The following table collects minimum direct gap, maximum zone-centre phonon frequency without LO shift and minimum optical phonon frequency for 6 crystals that contain gold. These are calculated values, obtained with PBE using SIESTA.

```
crystal    structure  minimum direct gap (eV)  max. phonon at Γ, no LO shift (cm⁻¹)  min. optical phonon at Γ (cm⁻¹)
NaAuBrCl         R3m                      0.6                                   212                               15
Na2AuP          Cmcm                      0.4                                   324                               49
ScAuF4          R-3m                      1.0                                   444                               70
Na6LiAuS4       C2/m                      2.8                                   490                              −41
CsAu3O2        P-3m1                      1.8                                   500                               35
KLi2AuO2        I4mm                      3.2                                   579                              111
```

If we compare the maximum zone-centre phonon frequency without LO shift with the minimum direct gap, we see a general tendency for a higher maximum zone-centre phonon frequency without LO shift to come with a larger minimum direct gap. An exception is Na2AuP. Its maximum zone-centre phonon frequency without LO shift (324 cm⁻¹) is higher than that of NaAuBrCl (212 cm⁻¹), while its minimum direct gap (0.4 eV) is smaller than that of NaAuBrCl (0.6 eV). Of all the crystals listed, KLi2AuO2 has the largest minimum direct gap, at 3.2 eV. The smallest minimum direct gap belongs to Na2AuP, at 0.4 eV.

In the table of phonon frequencies, a negative value stands for an imaginary frequency. An imaginary frequency means that the structure is not stable in this form.